### Point defects in crystals that contain barium: defect formation energy and maximum shift of a host atom

So we have 9 point defects in crystals that contain barium. For each, the table shows the defect formation energy and maximum shift of a host atom, calculated with SevenNet-l3i5. The code was SevenNet.

```
crystal     crystal structure                                                                   defect  defect formation energy (eV)  max. shift of a host atom (Å)
BaHfSO2                  P4mm                                             Hf vacancy, cell of 29 atoms                         12.80                           0.44
Ba2HfTiO6                Amm2                                             Ba vacancy, cell of 29 atoms                          8.30                           0.09
BaB6                     R-3m  C interstitial, +3% biaxial strain in the (111) plane, cell of 29 atoms                          2.82                           0.45
BaIBr                       –                                      Br vacancy, sheet, cell of 35 atoms                          2.35                           0.37
BaMg2Bi2                P-3m1   Bi vacancy, +1.5% biaxial strain in the (0001) plane, cell of 29 atoms                          1.74                           0.27
Ba2ScCuO4              P4/mmm                                        Sc interstitial, cell of 33 atoms                          1.16                           0.90
BaSrZn2Ge2              P-6m2                                        Ge interstitial, cell of 25 atoms                          1.01                           1.52
RbKBa6                  P-6m2                        Rb-on-Ba antisite (site 1 of 2), cell of 24 atoms                          0.14                           0.21
BaPbO3                   Imma                                        Li interstitial, cell of 31 atoms                         -1.52                           0.35
```

The defect formation energy runs from -1.52 eV for the Li interstitial in BaPbO3 up to 12.80 eV for the Hf vacancy in BaHfSO2. In this set of crystals, the defect formation energy and the maximum shift of a host atom don't show a clear connection. These are neutral defects. Any atom added or removed comes from or goes to the pure element.